## Calculated values of electron affinity, minimum direct gap and surface energy across films that contain tellurium

What follows is a table of electron affinity, minimum direct gap and surface energy for 10 films that contain tellurium, computed with GPAW at the PBEsol level.

| crystal | crystal structure | film | electron affinity (eV) | minimum direct gap (eV) | surface energy (J/m²) |
|---|---|---|---|---|---|
| ZnAlSbTe(11-20) | R3m | 6.5 Å | 4.6 | 0.631 | 0.5 |
| MgTe(10-10) | wurtzite | 11.9 Å | 3.4 | 2.449 | 0.3 |
| KNaTe(001) | Pnma | 18.5 Å | 1.7 | 1.884 | 0.3 |
| ZnTe(11-20) | wurtzite | 8.5 Å | 3.2 | 2.192 | 0.4 |
| Mg2ZnHg2Te5(010) | Cm | 9.0 Å | 3.9 | 1.464 | 0.3 |
| Ge3Te2S(010) | Cm | 8.1 Å | 4.1 | 0.796 | 0.3 |
| Pb5TeSe4(100) | C2/m | 6.3 Å | 4.1 | 0.575 | 0.5 |
| Zn3TeSeS(11-20) | P3m1 | 6.0 Å | 3.7 | 1.976 | 0.4 |
| Zn2Cd2TeSe3(010) | Cm | 10.5 Å | 4.1 | 1.409 | 0.3 |
| ZnCd2Te2S(11-20) | P3m1 | 6.5 Å | 3.8 | 1.576 | 0.3 |

The minimum direct gap is largest for MgTe(10-10), with 2.449 eV, and smallest for Pb5TeSe4(100), with 0.575 eV. As a rule, though not without exceptions, the crystals whose electron affinity is larger are those whose minimum direct gap is smaller. Set against KNaTe(001), MgTe(10-10) breaks the pattern: with 3.4 eV its electron affinity is larger than the 1.7 eV of KNaTe(001), but with 2.449 eV its minimum direct gap is larger than the 1.884 eV of KNaTe(001).